## Calculated Grüneisen parameter, density, shear modulus and band gap of crystals that contain carbon

This table contains 7 crystals that contain carbon and their Grüneisen parameter, density, shear modulus and band gap, each calculated with r2SCAN in VASP 6.6.1.

\begin{tabular}{lrrrr}
\hline
crystal & Grüneisen parameter at 300 K & density (g/cm³) & shear modulus (GPa) & band gap (eV) \\
\hline
MoC (WC type) & 1.52 & 8.638 & 252.54 & 0.00 \\
Si3GeC4 (P-43m) & 0.77 & 3.960 & 190.98 & 1.96 \\
Mo3PC2 (R32) & 1.57 & 8.029 & 183.97 & 0.00 \\
GeSiC2 (P-4m2) & 0.80 & 4.664 & 179.11 & 1.80 \\
SiGe3C4 (P-43m) & 0.83 & 5.254 & 168.40 & 2.05 \\
Mo3P2C (R32) & 1.63 & 7.637 & 144.32 & 0.00 \\
Si7C (Amm2) & 0.50 & 2.485 & 75.87 & 0.00 \\
\hline
\end{tabular}

Where the Grüneisen parameter is larger, the density is usually higher as well. The tendency does not hold for Mo3P2C and MoC. Although Mo3P2C has the larger Grüneisen parameter, 1.63 compared with 1.52, its density of 7.637 g/cm³ is lower than the 8.638 g/cm³ of MoC.